**The minimum optical phonon frequency, volume per atom and maximum zone-centre phonon frequency without LO shift of crystals of space group P4mm**

I ran MACE-MPA-0+D3(BJ) calculations in MACE for 20 crystals of space group P4mm, and the table collects the resulting minimum optical phonon frequency, volume per atom and maximum zone-centre phonon frequency without LO shift.

```
crystal     min. optical phonon at Γ (cm⁻¹)  volume per atom (Å³)  max. phonon at Γ, no LO shift (cm⁻¹)
LiBiO2                                206.7                 14.37                                492.01
ScAl2GaN4                              98.0                  9.54                                714.42
NaHf2BiO6                             -40.2                 14.08                                787.70
Bi2IBrO2                               48.7                 22.00                                453.63
SrCaHf2O6                             -66.5                 13.94                                811.61
PrBiTe2Cl2                            -30.7                 27.77                                252.17
SrCaZr2O6                             -31.8                 14.63                                781.34
MgGeO3                                -73.4                 11.25                                728.66
ZnSn3O4                                19.2                 17.18                                529.05
TlSbO2                                 76.8                 19.74                                426.36
Ba2TaGaN4                              70.7                 16.34                                729.41
CaTi3Pb2O9                             34.5                 12.40                                896.19
NaZr2BiO6                             -39.2                 14.75                                747.93
Cu2ICl                                 35.2                 21.37                                192.00
YScAl2N4                             -220.5                 10.99                                787.59
CdPb3O4                                24.7                 19.23                                492.88
Zn3Pb5O8                             -134.9                 18.23                                541.65
Ca2TiSnO6                             -32.2                 12.60                                815.78
BaCaTi2O6                              66.2                 12.41                                762.26
KYTaInO6                              -93.1                 13.53                                780.79
```

- PrBiTe2Cl2 has the largest volume per atom here (27.77 Å³), while ScAl2GaN4 sits at the other end with 9.54 Å³.
- I see a general tendency for the maximum zone-centre phonon frequency without LO shift to be lower when the volume per atom is larger. It is a tendency, not a law.
- The rule does not hold for NaHf2BiO6 compared with ScAl2GaN4. Its volume per atom is larger (14.08 Å³ versus 9.54 Å³), but its maximum zone-centre phonon frequency without LO shift is higher (787.70 cm⁻¹ versus 714.42 cm⁻¹).

The negative numbers among these phonon frequencies stand for imaginary ones. Their presence means this form of the structure is not stable.